**A table of maximum atomic spin moment, lattice parameter a and band gap for crystals of space group Imma that contain oxygen**

Here we have 9 crystals of space group Imma that contain oxygen, and for each one the table lists the maximum atomic spin moment, lattice parameter a and band gap, all calculated with PBE in the unnamed code.

```json
[
  {"crystal": "CuSnO2", "max. spin moment of an atom (μB)": 0.43, "a (Å)": 5.414, "band gap (eV)": 0.000},
  {"crystal": "SrRuO3", "max. spin moment of an atom (μB)": 1.05, "a (Å)": 5.566, "band gap (eV)": 0.000},
  {"crystal": "RuPbO3", "max. spin moment of an atom (μB)": 0.89, "a (Å)": 5.615, "band gap (eV)": 0.000},
  {"crystal": "ZnFeNiO4", "max. spin moment of an atom (μB)": 1.30, "a (Å)": 5.804, "band gap (eV)": 0.000},
  {"crystal": "Co2PtO4", "max. spin moment of an atom (μB)": 2.39, "a (Å)": 5.811, "band gap (eV)": 0.000},
  {"crystal": "GaFe2O4", "max. spin moment of an atom (μB)": 3.30, "a (Å)": 5.833, "band gap (eV)": 0.000},
  {"crystal": "TaCo2O4", "max. spin moment of an atom (μB)": 2.24, "a (Å)": 5.951, "band gap (eV)": 0.000},
  {"crystal": "TiZnNiO4", "max. spin moment of an atom (μB)": 1.52, "a (Å)": 5.962, "band gap (eV)": 0.551},
  {"crystal": "Co2SnO4", "max. spin moment of an atom (μB)": 2.51, "a (Å)": 6.016, "band gap (eV)": 0.000}
]
```

Most of the time, the crystal with the larger maximum atomic spin moment is also the one with the larger lattice parameter a. Not every pair fits. With 2.39 μB, Co2PtO4 has a larger maximum atomic spin moment than TiZnNiO4 (1.52 μB), and still its lattice parameter a of 5.811 Å is smaller than that of TiZnNiO4, 5.962 Å. On average, the 3 crystals that contain cobalt come to a lattice parameter a of 5.926 Å, while the remaining crystals average 5.699 Å. Of all the crystals here, Co2SnO4 gives the largest lattice parameter a, 6.016 Å, and CuSnO2 the smallest lattice parameter a, 5.414 Å.